### Computed mean nearest-neighbour distance and band gap of crystals that contain oxygen

The mean nearest-neighbour distance and band gap in the following table are calculated values. They were obtained with LDA in the unnamed plane-wave code for 14 crystals that contain oxygen. You do not need a calculation for the mean atomic mass: it is determined by the formula alone.

\begin{tabular}{lrrrr}
\hline
crystal & structure & mean nearest-neighbour distance (Å) & band gap (eV) & mean atomic mass (u) \\
\hline
TaNbVWO8 & Pm & 1.94 & 0.000 & 53.05 \\
EuTi2PbO6 & I-42m & 2.06 & 0.000 & 55.09 \\
As2SeO2 & I4/mmm & 2.26 & 0.000 & 52.16 \\
La2MnRuO6 & Fm-3m & 2.04 & 0.000 & 52.98 \\
RbVCrO6 & Imma & 1.92 & 0.716 & 31.60 \\
HfTiO4 & P4/mmm & 2.10 & 1.344 & 48.39 \\
CdBiClO2 & Cmcm & 2.40 & 1.560 & 77.77 \\
MgSnO2 & Imma & 2.03 & 1.624 & 43.75 \\
SrCaHf4Sn2O12 & I4/mmm & 2.16 & 2.779 & 63.55 \\
Ba2YNbO6 & Fm-3m & 2.19 & 3.079 & 55.25 \\
BaSrHf2O6 & Cmmm & 2.18 & 3.545 & 67.79 \\
ZrHfO4 & Cmmm & 2.07 & 3.674 & 55.62 \\
SiGeN2O & P2\_1 & 1.69 & 3.963 & 28.95 \\
YScAl2O6 & R3 & 1.95 & 4.506 & 28.38 \\
\hline
\end{tabular}

The largest mean nearest-neighbour distance in the table belongs to CdBiClO2 and the smallest mean nearest-neighbour distance to SiGeN2O. On the whole, the mean nearest-neighbour distance rises with the mean atomic mass: where the mean atomic mass is higher, the mean nearest-neighbour distance is mostly larger too. One exception is ZrHfO4, whose mean atomic mass of 55.62 u is higher than the 52.16 u of As2SeO2, whilst its mean nearest-neighbour distance, 2.07 Å, is smaller than 2.26 Å.